## Shear modulus, longitudinal speed of sound and transverse speed of sound for a set of crystals that contain oxygen

Below are 21 crystals that contain oxygen with their shear modulus, longitudinal speed of sound and transverse speed of sound, all computed with PET-OMAD-S using UPET 0.3.1.

```
crystal            structure  shear modulus (GPa)  longitudinal speed of sound (km/s)  transverse speed of sound (km/s)
TiSi3O8                 Cmmm               172.72                              10.812                               6.4
Mg3ZnO4                 Cmmm               107.19                               8.415                               4.9
WMoO6                  Fm-3m               118.91                               8.195                               4.6
W2TeO9                 P-3m1               121.31                               7.739                               4.4
ReW2O9                 P-3m1               124.28                               7.530                               4.2
GeO2                I4_1/amd                88.41                               7.297                               4.0
SnSiO4                I4_1/a                70.37                               6.996                               3.4
LuYP2O8                I-4m2                70.88                               6.589                               3.6
MgZn2O3                 P3m1                41.49                               6.312                               3.0
CdTiO3                   R-3                49.27                               6.223                               2.9
Mg2GaIn3O8              R-3m                57.07                               6.204                               3.2
HfSn3O8                 Immm                68.33                               6.141                               3.0
HfTiW2O8                Pmma                73.81                               6.127                               2.9
Ba2TaGaO6             P4/mmm                97.03                               5.999                               3.5
PbTiO3      cubic perovskite                91.62                               5.974                               3.3
NaRhO2                  R-3m                67.48                               5.925                               3.3
Ga2InCu3O6              C2/m                53.13                               5.900                               2.9
HfWO4                    P-1               100.21                               5.849                               3.0
IrWO4                   Cmmm                74.30                               5.769                               2.6
LiNbO3                   R-3                36.84                               5.474                               2.9
NaNO3                   R-3c                15.28                               4.638                               2.6
```

In this table, a higher shear modulus usually comes with a higher transverse speed of sound. Not every pair fits. Although the shear modulus of IrWO4 is higher than that of MgZn2O3 (74.30 GPa, 41.49 GPa), its transverse speed of sound, 2.6 km/s, is lower than the 3.0 km/s of MgZn2O3. The highest shear modulus belongs to TiSi3O8, at 172.72 GPa, and the lowest shear modulus to NaNO3, at 15.28 GPa.